## Calculated Poisson's ratio, longitudinal speed of sound and shear modulus for crystals that contain nickel

The table lists the Poisson's ratio, longitudinal speed of sound and shear modulus of 10 crystals that contain nickel, calculated with PET-OMat-S in UPET.

| crystal | structure | Poisson's ratio | longitudinal speed of sound (km/s) | shear modulus (GPa) |
|---|---|---|---|---|
| Ni2AsI | P-6m2 | 0.3986 | 3.703 | 17 |
| NiAuSn | I4/mmm | 0.3777 | 3.460 | 27 |
| Hf2NiCu | Amm2 | 0.3686 | 3.974 | 39 |
| Fe2CoNi | Imm2 | 0.3657 | 4.906 | 43 |
| Al3FeNi4 | Cmmm | 0.3453 | 6.036 | 56 |
| Ni3Pb2 | R-3m | 0.3290 | 3.513 | 36 |
| Ta8NiPt3 | P422 | 0.3193 | 4.542 | 92 |
| MnAlNiAu | Pmmm | 0.3122 | 4.234 | 49 |
| In4NiCu | P4/mmm | 0.3006 | 3.572 | 28 |
| Fe2Co3Ni3 | Pmmm | 0.2919 | 5.832 | 88 |

Crystals with a higher shear modulus tend to have a higher longitudinal speed of sound. Ni3Pb2 and Ni2AsI depart from this tendency. Ni3Pb2 has the higher shear modulus (36 GPa against 17 GPa), yet its longitudinal speed of sound (3.513 km/s) is lower than that of Ni2AsI (3.703 km/s). Another exception is found in Ta8NiPt3 relative to Al3FeNi4: the shear modulus is higher for Ta8NiPt3 (92 GPa versus 56 GPa), whereas the longitudinal speed of sound is lower for Ta8NiPt3 (4.542 km/s versus 6.036 km/s). The longitudinal speed of sound ranges from 3.460 km/s for NiAuSn to 6.036 km/s for Al3FeNi4. The mean longitudinal speed of sound is 5.591 km/s among the 3 crystals that contain iron and 3.857 km/s among the remainder.